# Surface energy and band gap across films that contain aluminium

For 14 films that contain aluminium the table gives surface energy and band gap, each value calculated at the PBEsol level with VASP.

| crystal | crystal structure | film | surface energy (J/m²) | band gap (eV) |
|---|---|---|---|---|
| GaAlN2(100) | Pmn2_1 | 9.4 Å | 2.144 | 2.4 |
| Al2Se3(010) | Cc | 10.0 Å | 0.413 | 1.7 |
| Al2Ga2P3Cl3(100) | C2 | 20.5 Å | 0.493 | 1.2 |
| Sc3AlInN5(010) | Imm2 | 4.5 Å | 1.069 | 1.1 |
| ScAlInN3(11-20) | P3m1 | 6.2 Å | 2.091 | 0.3 |
| Al2BAs3(010) | Imm2 | 5.7 Å | 1.097 | 0.0 |
| BaAl4(100) | I4/mmm | 18.1 Å | 0.871 | 0.0 |
| Al5SbAs4(100) | I-4m2 | 6.1 Å | 0.800 | 0.0 |
| LaAl2Pd2(100) | P4/nmm | 6.6 Å | 1.321 | 0.0 |
| Al4CuAu(110) | Cmme | 11.0 Å | 1.040 | 0.0 |
| AlNi(11-20) | R-3m | 9.5 Å | 1.937 | 0.0 |
| AlGa(100) | C2/m | 14.2 Å | 0.703 | 0.0 |
| NbAl3(100) | I4/mmm | 7.7 Å | 2.210 | 0.0 |
| TaAlSiC(11-20) | R3m | 7.6 Å | 2.102 | 0.0 |

Of all the crystals here, the surface energy is highest for NbAl3(100) (2.210 J/m²) and lowest for Al2Se3(010) (0.413 J/m²). As far as this table goes, the surface energy and the band gap have no clear connection.

Of the crystals here, 3 contain nitrogen. Their mean surface energy is 1.768 J/m², against 1.181 J/m² for the others. GaAlN2(100) and TaAlSiC(11-20) have nearly the same surface energy, 2.144 J/m² and 2.102 J/m², yet their band gaps are clearly apart, at 2.4 eV and 0.0 eV.